### A table of yttrium-doped crystals with their density of states near the Fermi level and substitution energy

The table below lists the density of states near the Fermi level and substitution energy of 15 yttrium-doped crystals, all calculated with r2SCAN in VASP.

| crystal | crystal structure | defect | DOS within 0.4 eV of the Fermi level (states/eV per atom) | substitution energy (eV) |
|---|---|---|---|---|
| W | bcc | Y-doped, cell of 32 atoms | 0.396 | 2.25 |
| NbN | WC type | Y-doped, cell of 36 atoms | 0.259 | 1.36 |
| HfW2 | cubic Laves | Y-doped, cell of 24 atoms | 0.474 | 1.33 |
| LaSn3 | Cu3Au type | Y-doped, cell of 32 atoms | 0.530 | 0.60 |
| AcBa3 | P6_3/mmc | Y-doped, cell of 24 atoms | 1.682 | 0.44 |
| HfPt3 | P6_3/mmc | Y-doped, cell of 32 atoms | 0.339 | 0.33 |
| NbW2 | cubic Laves | Y-doped, cell of 24 atoms | 0.740 | 0.00 |
| LaAu | Cmcm | Y-doped, cell of 24 atoms | 0.746 | -0.02 |
| BaPd2As2 | I4/mmm | Y-doped, cell of 25 atoms | 0.414 | -0.10 |
| ScIr2 | cubic Laves | Y-doped, cell of 24 atoms | 0.753 | -0.19 |
| PaN | rock salt | Y-doped, cell of 54 atoms | 0.598 | -0.28 |
| SrAg2Si2 | I4/mmm | Y-doped, cell of 25 atoms | 0.283 | -0.50 |
| Hf4BiAsP2 | P-6m2 | Y-doped, cell of 32 atoms | 0.318 | -0.62 |
| Th3Na | Cu3Au type | Y-doped, cell of 32 atoms | 1.391 | -1.32 |
| VO2 | P4_2/mnm | Y-doped, cell of 24 atoms | 0.356 | -1.64 |

Of all the crystals listed, Y-doped AcBa3 has the highest density of states near the Fermi level, 1.682 states/eV per atom, while Y-doped NbN has the lowest, 0.259 states/eV per atom. Plotting density of states near the Fermi level against substitution energy for this table would show a scatter without a clear trend. We treat the defects as neutral and take the energies for atoms exchanged with the pure elements.